We run GPAW 26.7.0 with PBE0@PBE on 7 sheets that contain sulfur and report their calculated ionisation energy, band gap and electron affinity in the table. Before these calculations, we relax the crystal structures with PBE+D3(BJ).

```
crystal          form  ionisation energy (eV)  band gap (eV)  electron affinity (eV)
SnS2         5 layers                     7.6            2.9                    4.67
ZrHfS4       2 layers                     7.2            2.6                    4.58
HfS2         3 layers                     7.2            2.7                    4.54
ZrHf3S8  single layer                     7.3            2.8                    4.49
Hf2Se3S      2 layers                     6.4            1.9                    4.46
Sb2S3        2 layers                     6.0            2.4                    3.63
WMoS4        3 layers                     5.8            2.2                    3.57
```

Of all entries, SnS2 has the largest electron affinity, at 4.67 eV, and WMoS4 has the smallest, at 3.57 eV. Where the ionisation energy is higher, the electron affinity is usually larger too. ZrHf3S8 and ZrHfS4 run against this tendency: ZrHf3S8 has the higher ionisation energy of the two (7.3 eV against 7.2 eV), yet its electron affinity, 4.49 eV, is smaller than that of ZrHfS4, 4.58 eV. The 4 crystals that contain hafnium have a mean electron affinity of 4.52 eV, the others one of 3.96 eV.